For 9 crystals that contain tin, formation energy, mean nearest-neighbour distance and density of states near the Fermi level were calculated with LDA, using SIESTA. The results are collected below.

```
crystal           formation energy (eV/atom)  mean nearest-neighbour distance (Å)  DOS within 0.2 eV of the Fermi level (states/eV per atom)
InAuSn2 (P4/mmm)                       0.051                                3.144                                                       0.38
LiInAuSn (F-43m)                      -0.231                                2.928                                                       0.43
TaSn2Se6 (P-3m1)                      -0.448                                2.669                                                       0.27
TiSn2Se6 (R-3)                        -0.572                                2.604                                                       0.51
TaSnSe2S2 (C2/m)                      -0.728                                2.537                                                       0.34
Si3Ge2Sn5 (R3m)                        0.108                                2.527                                                       0.09
GeSn2C (R3m)                           0.691                                2.317                                                       0.17
Si3Sn2C3 (R3m)                         0.404                                2.009                                                       0.24
Si3Sn2C5 (R3m)                         0.689                                1.863                                                       0.14
```

The density of states near the Fermi level ranges from 0.09 states/eV per atom for Si3Ge2Sn5 to 0.51 states/eV per atom for TiSn2Se6. Crystals with higher densities of states near the Fermi level mostly have larger mean nearest-neighbour distances as well.

TiSn2Se6 and InAuSn2 go against this. TiSn2Se6 has the higher density of states near the Fermi level (0.51 states/eV per atom against 0.38 states/eV per atom), yet its mean nearest-neighbour distance, 2.604 Å, is smaller than that of InAuSn2, 3.144 Å. A further case is Si3Sn2C3 against Si3Ge2Sn5. Although Si3Sn2C3 has the higher density of states near the Fermi level (0.24 states/eV per atom versus 0.09 states/eV per atom), its mean nearest-neighbour distance is smaller, at 2.009 Å compared with 2.527 Å for Si3Ge2Sn5. The 3 crystals that contain silicon have a mean density of states near the Fermi level of 0.16 states/eV per atom, the others one of 0.35 states/eV per atom.